Calculated density and volume per atom for crystals that contain carbon

This table holds calculated values of the density and volume per atom for 14 crystals that contain carbon. The calculations were done in GPAW at the PBEsol level.

```
crystal,density (g/cm³),volume per atom (Å³)
HfTaC2 (P-6m2),13.01,12.2
Ta4BC (P4/mcc),15.83,13.1
HfV2C3 (Immm),8.76,10.0
HfInC2 (P2/m),10.14,13.0
Si5Sn2C (Cmm2),4.01,20.2
La3Sc3Tl2C2 (P-4m2),7.22,22.6
LuB2C2 (P4/mbm),7.72,9.5
LaCeB6C6 (R3m),5.13,9.6
Ti3Fe6Sn2C (P-3m1),8.28,12.2
Ti2TaMoC4 (R3m),8.52,10.2
SiC (Cmc2_1),3.14,10.6
Si2GeC (I2_12_12_1),3.82,15.3
SiGe6Sn4C (Cm),5.53,23.8
Si2Ge3Sn2C (Amm2),5.10,21.3
```

Ta4BC has the highest density of the table, 15.83 g/cm³. At the other end is SiC, with 3.14 g/cm³. If we compare the density with the volume per atom, no consistent pattern appears for these crystals. Density follows directly from two quantities: the mean atomic mass and the volume per atom. Dividing the first, in u, by the second, in Å³, and multiplying by 1.6605 yields g/cm³. Although LaCeB6C6 and Si2Ge3Sn2C share nearly the same density, 5.13 g/cm³ and 5.10 g/cm³, they differ clearly in volume per atom, which is 9.6 Å³ for LaCeB6C6 and 21.3 Å³ for Si2Ge3Sn2C. If we separate out the 3 crystals that contain tantalum, their density averages 12.45 g/cm³. For the rest, the average is 6.26 g/cm³.